## Computed defect formation energy and gap between filled and empty levels for point defects in crystals that contain indium

This table gathers defect formation energy and gap between filled and empty levels for 13 point defects in crystals that contain indium. All of them came from r2SCAN calculations run in VASP 6.6.1.

| crystal | crystal structure | defect | defect formation energy (eV) | gap between filled and empty levels (eV) |
|---|---|---|---|---|
| GaInO3 | R3c | Ga vacancy, cell of 39 atoms | 9.63 | 0.253 |
| Al2InN3 | Cmc2_1 | Al vacancy (site 1 of 2), cell of 23 atoms | 8.97 | 0.116 |
| AlGa2InO6 | R3 | In vacancy, cell of 39 atoms | 8.41 | 0.401 |
| Ga3In2Sb5 | C2 | In vacancy, cell of 29 atoms | 2.71 | 0.000 |
| GaIn5P6 | P3m1 | Ga-on-P antisite (site 1 of 6), cell of 36 atoms | 2.46 | 0.000 |
| YSc2InN4 | Pmmm | N interstitial, cell of 33 atoms | 2.35 | 0.177 |
| AlIn2N3 | Cm | N vacancy (site 4 of 6), cell of 23 atoms | 1.72 | 0.000 |
| ScAlGaInO6 | R3 | Al-on-Sc antisite, cell of 40 atoms | 1.67 | 3.776 |
| Al2GaInN4 | Pm | In-on-Ga antisite, cell of 32 atoms | 1.65 | 2.045 |
| Ga4InCu3O8 | Pmm2 | Cu vacancy (site 1 of 3), cell of 31 atoms | 1.20 | 0.000 |
| In4SbAs3 | Cm | Sb-on-As antisite (site 2 of 4), cell of 32 atoms | 0.43 | 0.000 |
| Al2GaInSb4 | I-42m | Ga-on-Al antisite, cell of 32 atoms | 0.09 | 0.867 |
| AlGa2InSb4 | R3m | Al-on-Ga antisite (site 1 of 2), cell of 32 atoms | −0.05 | 0.348 |

There was no obvious pattern connecting the gap between filled and empty levels to the defect formation energy in this set. The 7 crystals that contain aluminium had a mean gap between filled and empty levels of 1.079 eV, the rest one of 0.072 eV.

All defects were treated as neutral. Their energies assumed that atoms were exchanged with the pure elements.